### Computed maximum gap near the Fermi level, distance to the site's neighbours and change in volume per atom in point defects in crystals that contain nitrogen

This table summarizes calculated values of maximum gap near the Fermi level, distance to the site's neighbours and change in volume per atom for 16 point defects in crystals that contain nitrogen. Each value comes from PBE, as implemented in VASP.

```json
[
  {"crystal": "ScInN2", "crystal structure": "R-3m", "defect": "25% Ti, +1.6% biaxial strain in the (0001) plane", "max. gap near the Fermi level (eV)": 0.907, "mean distance to neighbours (Å)": 2.2399, "change in volume (%)": -1.7},
  {"crystal": "Ga3InN4", "crystal structure": "Amm2", "defect": "8.33% Pb, −0.5% biaxial strain in the (010) plane", "max. gap near the Fermi level (eV)": 0.361, "mean distance to neighbours (Å)": 2.2683, "change in volume (%)": 1.7},
  {"crystal": "B6PN5", "crystal structure": "Cm", "defect": "O-doped, cell of 36 atoms", "max. gap near the Fermi level (eV)": 0.554, "mean distance to neighbours (Å)": 1.7899, "change in volume (%)": 1.4},
  {"crystal": "Ga6AsN5", "crystal structure": "P31m", "defect": "Si-doped, cell of 36 atoms", "max. gap near the Fermi level (eV)": 0.776, "mean distance to neighbours (Å)": 1.8159, "change in volume (%)": -0.1},
  {"crystal": "Al2Ga3InN6", "crystal structure": "P3m1", "defect": "4.17% C", "max. gap near the Fermi level (eV)": 0.498, "mean distance to neighbours (Å)": 2.0712, "change in volume (%)": 0.3},
  {"crystal": "GaN", "crystal structure": "wurtzite", "defect": "12.5% Zn", "max. gap near the Fermi level (eV)": 1.571, "mean distance to neighbours (Å)": 2.0215, "change in volume (%)": 0.6},
  {"crystal": "Ga5InN6", "crystal structure": "Pm", "defect": "8.33% C", "max. gap near the Fermi level (eV)": 0.821, "mean distance to neighbours (Å)": 1.9992, "change in volume (%)": 0.9},
  {"crystal": "Ge2SnN4", "crystal structure": "Cc", "defect": "12.5% Fe", "max. gap near the Fermi level (eV)": 0.441, "mean distance to neighbours (Å)": 1.9321, "change in volume (%)": 0.6},
  {"crystal": "YSc2In2N5", "crystal structure": "Cm", "defect": "Se-doped, cell of 30 atoms", "max. gap near the Fermi level (eV)": 1.131, "mean distance to neighbours (Å)": 2.6024, "change in volume (%)": 4.9},
  {"crystal": "ZnSiN2", "crystal structure": "R3m", "defect": "In-doped, −1% biaxial strain in the (0001) plane, cell of 28 atoms", "max. gap near the Fermi level (eV)": 0.538, "mean distance to neighbours (Å)": 2.1016, "change in volume (%)": 1.6},
  {"crystal": "Al2InN3", "crystal structure": "P3m1", "defect": "25% Sn", "max. gap near the Fermi level (eV)": 1.079, "mean distance to neighbours (Å)": 2.1008, "change in volume (%)": 0.4},
  {"crystal": "InAlN2", "crystal structure": "Pna2_1", "defect": "12.5% O", "max. gap near the Fermi level (eV)": 1.125, "mean distance to neighbours (Å)": 1.8774, "change in volume (%)": 1.6},
  {"crystal": "RbScCdN2", "crystal structure": "P-4m2", "defect": "25% Ti", "max. gap near the Fermi level (eV)": 0.358, "mean distance to neighbours (Å)": 2.0504, "change in volume (%)": 0.7},
  {"crystal": "ScGaN2", "crystal structure": "R-3m", "defect": "7.14% Si", "max. gap near the Fermi level (eV)": 0.515, "mean distance to neighbours (Å)": 2.5512, "change in volume (%)": 7.5},
  {"crystal": "Si2Ge3SnN8", "crystal structure": "Pm", "defect": "12.5% C", "max. gap near the Fermi level (eV)": 0.883, "mean distance to neighbours (Å)": 1.9719, "change in volume (%)": 1.9},
  {"crystal": "Al6C3N2", "crystal structure": "R-3m", "defect": "11.1% O", "max. gap near the Fermi level (eV)": 1.715, "mean distance to neighbours (Å)": 1.9534, "change in volume (%)": -1.4}
]
```

The largest maximum gap near the Fermi level in the table belongs to Al6C3N2 with 11.1% O (1.715 eV), and the smallest to RbScCdN2 with 25% Ti (0.358 eV). Within this table, the change in volume per atom and the maximum gap near the Fermi level show no clear relation to each other. Averaged over the 4 crystals that contain aluminium, the maximum gap near the Fermi level is 1.104 eV, while the remaining crystals average 0.738 eV.